Using PBE+D3(BJ) in VASP, we obtain the bulk modulus, mean nearest-neighbour distance and Poisson's ratio of 6 crystals that contain antimony. The table below lists the results.

```
crystal           bulk modulus (GPa)  mean nearest-neighbour distance (Å)  Poisson's ratio
SbAsI6 (R3)                    13.44                               2.8892             0.24
Sb2S3 (P-3m1)                  37.32                               2.7026             0.28
GaBSbN (P-6m2)                 64.68                               2.0279             0.29
ScSbSe3 (R3m)                  40.48                               2.7144             0.24
GaAlSb2 (P-4m2)                52.85                               2.6603             0.26
Al3GaSb4 (P-43m)               53.65                               2.6627             0.27
```

The mean nearest-neighbour distance is largest for SbAsI6, at 2.8892 Å, and smallest for GaBSbN, at 2.0279 Å. On the whole, the mean nearest-neighbour distance falls as the bulk modulus rises, with some exceptions. An exception is ScSbSe3: its bulk modulus of 40.48 GPa is higher than that of Sb2S3 (37.32 GPa), while its mean nearest-neighbour distance of 2.7144 Å is larger than that of Sb2S3 (2.7026 Å).